The table collects PBE+D3(BJ) results from VASP for the density and mean nearest-neighbour distance of 10 crystals of space group P3m1.

```
crystal         density (g/cm³)  mean nearest-neighbour distance (Å)
SiGePb2N4                   7.5                                1.933
Ta2Re2SeS7                  7.9                                2.436
WMo3Se5S3                   7.1                                2.467
Pt4Se5S3                    9.4                                2.470
Mo4TeSe4S3                  6.6                                2.483
Al8Te3Se3S2                 3.6                                2.494
Al6In2Te2Se3S3              3.9                                2.515
TaSbAs2Cl2                  6.4                                2.684
ZnHgSbI                     6.4                                2.721
Mg3BiSb                     5.1                                2.901
```

- Of all crystals listed, Pt4Se5S3 shows the highest density, at 9.4 g/cm³, while Al8Te3Se3S2 shows the lowest, at 3.6 g/cm³.
- The data show a broad trend in which the density is lower where the mean nearest-neighbour distance is larger.
- The tendency does not hold for ZnHgSbI and Al8Te3Se3S2. With a mean nearest-neighbour distance of 2.721 Å, ZnHgSbI exceeds Al8Te3Se3S2 (2.494 Å) in this respect, but its density of 6.4 g/cm³ is higher than that of Al8Te3Se3S2, which is 3.6 g/cm³.